Results for crystals that contain sulfur: effective hole mass, effective electron mass, volume per atom and band gap

The table lists the effective hole mass, effective electron mass, volume per atom and band gap of 16 crystals that contain sulfur, calculated with TPSS in VASP.

```
crystal     structure  hole mass (mₑ)  electron mass (mₑ)  volume per atom (Å³)  band gap (eV)
MgPb2Se2S        P3m1             0.2                 0.2                25.505            0.4
MgCdTeS           R3m             0.3                 0.2                29.314            1.0
Pb2SeS           P3m1             0.3                 0.3                34.671            1.3
Mg2HgSeS2        P3m1             0.3                 0.1                25.421            0.8
HfS2           Pca2_1             0.4                 0.9                19.689            1.2
Zn2CdS3          P3m1             0.5                 0.2                21.739            1.6
MgCd2Se2S        P3m1             0.5                 0.2                21.532            0.4
Mg3CdSe2S2         Cm             0.6                 0.2                25.572            2.4
Mg3CdS4            Cm             0.7                 0.2                23.732            2.8
Mg3CdSe2S2         Pm             0.7                 0.2                25.549            2.2
FeS2             Pnnm             0.8                 1.6                13.590            1.0
SnSO3          P2_1/m             1.1                 0.6                15.892            2.9
Li3NbTe2S2       Cmm2             1.3                 1.6                32.606            1.9
PbSO3          P2_1/m             2.3                 0.6                14.678            3.4
In2TeS2        I4_1md             2.3                 0.2                33.301            1.7
SrSO3          P2_1/m             2.4                 1.0                14.455            4.6
```

On the whole, a larger band gap goes with a larger effective hole mass. Mg3CdS4 and In2TeS2 go against this tendency: Mg3CdS4 has the larger band gap of the two (2.8 eV against 1.7 eV), yet its effective hole mass, 0.7 mₑ, is smaller than that of In2TeS2, 2.3 mₑ. The mean band gap is 3.6 eV for the 3 crystals that contain oxygen and 1.4 eV for the others.